Comparing crystals that contain zirconium by Debye temperature, elastic constant C12, longitudinal speed of sound and elastic constant C44

For each of 6 crystals that contain zirconium, the table gives the Debye temperature, elastic constant C12, longitudinal speed of sound and elastic constant C44, computed with optB88-vdW using the SIESTA code.

| crystal | structure | elastic Debye temperature (K) | C12 (GPa) | longitudinal speed of sound (km/s) | C44 (GPa) |
|---|---|---|---|---|---|
| ZrO2 | P4_2/nmc | 472.2 | 213 | 6.5 | 19.41 |
| ZrO2 | fluorite | 634.9 | 101 | 8.0 | 68.69 |
| Ba2ZrPbO6 | Fm-3m | 442.4 | 71 | 5.8 | 71.83 |
| ZrN | rock salt | 645.6 | 103 | 7.8 | 112.31 |
| ZrHfN2 | P4/mmm | 549.8 | 204 | 6.6 | 114.86 |
| ZrTiN2 | P4/mmm | 754.5 | 189 | 8.7 | 132.93 |

A higher Debye temperature tends to go with a higher longitudinal speed of sound in this table. The comparison of ZrN with ZrO2 (fluorite) goes against the trend. With 645.6 K to 634.9 K, ZrN has the higher Debye temperature, but with 7.8 km/s to 8.0 km/s, its longitudinal speed of sound is the lower of the two. Among the 3 crystals that contain oxygen, the mean longitudinal speed of sound comes to 6.8 km/s, whereas the other crystals average 7.7 km/s. Of all the crystals here, ZrTiN2 has the highest longitudinal speed of sound, at 8.7 km/s, and Ba2ZrPbO6 the lowest longitudinal speed of sound, at 5.8 km/s.